### Data for crystals that contain nickel: Fermi velocity, degree of spin polarisation near the Fermi level, maximum atomic spin moment and volume per atom

Calculations with optB86b-vdW in VASP were performed for 12 crystals that contain nickel, and the resulting Fermi velocity, degree of spin polarisation near the Fermi level, maximum atomic spin moment and volume per atom are collected in the table below.

| crystal | mean Fermi velocity (×10⁵ m/s) | degree of spin polarisation (%) | max. spin moment of an atom (μB) | volume per atom (Å³) |
|---|---|---|---|---|
| MnNiPdPt (Pmmm) | 3.098 | 0.29 | 3.55 | 13.5 |
| ZnCrFeNi (P4mm) | 1.686 | 5.55 | 2.66 | 12.4 |
| CrFeNiCu (P4mm) | 2.488 | 22.47 | 2.28 | 11.1 |
| MnNi2Si (Heusler) | 3.848 | 29.97 | 3.21 | 11.3 |
| FeNiPt2 (P4/mmm) | 3.392 | 54.07 | 3.10 | 13.5 |
| FeNiPt (P3m1) | 3.898 | 58.84 | 2.79 | 12.9 |
| FeNiPdPt (Pmmm) | 2.878 | 59.60 | 3.12 | 13.3 |
| Ni3Pt (Cu3Au type) | 2.313 | 65.14 | 0.68 | 11.9 |
| FeCoNi2 (Pmm2) | 2.609 | 67.30 | 2.57 | 10.8 |
| CoNiPdPt (Pmmm) | 2.572 | 71.06 | 1.87 | 13.0 |
| Co2NiSn (P4/mmm) | 1.493 | 76.69 | 1.01 | 12.7 |
| FeNi (CsCl type) | 2.382 | 82.77 | 2.69 | 11.3 |

For most entries, a larger maximum atomic spin moment is accompanied by a higher Fermi velocity. An exception is found in MnNiPdPt and FeNiPt: MnNiPdPt has the larger maximum atomic spin moment of the two (3.55 μB against 2.79 μB), yet its Fermi velocity is lower than that of FeNiPt (3.098 ×10⁵ m/s against 3.898 ×10⁵ m/s). For the 3 crystals that contain cobalt, the mean maximum atomic spin moment is 1.82 μB. For the remaining crystals it is 2.68 μB. Of the crystals listed, MnNiPdPt has the largest maximum atomic spin moment, at 3.55 μB, and Ni3Pt the smallest, at 0.68 μB.

Some of the crystals considered here exist only on paper, and calculations of this kind give no indication of whether all of them can be made.